Calculated values (PBEsol, CP2K 2026.2) of the lattice parameter b and band gap are tabulated for 10 crystals of space group Immm that contain silicon.

\begin{tabular}{lrr}
\hline
crystal & b (Å) & band gap (eV) \\
\hline
Co2NiSi6 & 5.3452 & 0.000 \\
CoNi2Si6 & 5.3629 & 0.000 \\
TiSi2GeO8 & 6.1685 & 1.471 \\
SiGe3O8 & 6.2538 & 1.739 \\
HfSiGe2O8 & 6.2754 & 1.956 \\
SiGe2SnO8 & 6.3170 & 1.354 \\
HfTi2SiO8 & 6.3569 & 1.816 \\
HfSiSn2O8 & 6.5872 & 1.707 \\
Hf2SiSnO8 & 6.5975 & 1.852 \\
Zr2HfSiO8 & 6.6190 & 2.429 \\
\hline
\end{tabular}

Zr2HfSiO8 has the largest lattice parameter b (6.6190 Å) and Co2NiSi6 the smallest lattice parameter b (5.3452 Å). Where the band gap is larger, the lattice parameter b is mostly larger too. HfSiGe2O8 and HfSiSn2O8 run against this. HfSiGe2O8 has the larger band gap (1.956 eV against 1.707 eV), but its lattice parameter b, 6.2754 Å, is smaller than the 6.5872 Å of HfSiSn2O8. Averaged over the 5 crystals that contain hafnium, the lattice parameter b is 6.4872 Å. Over the remaining crystals it is 5.8895 Å.

It is not shown by these calculations that all of the crystals can be made. Some exist only on paper.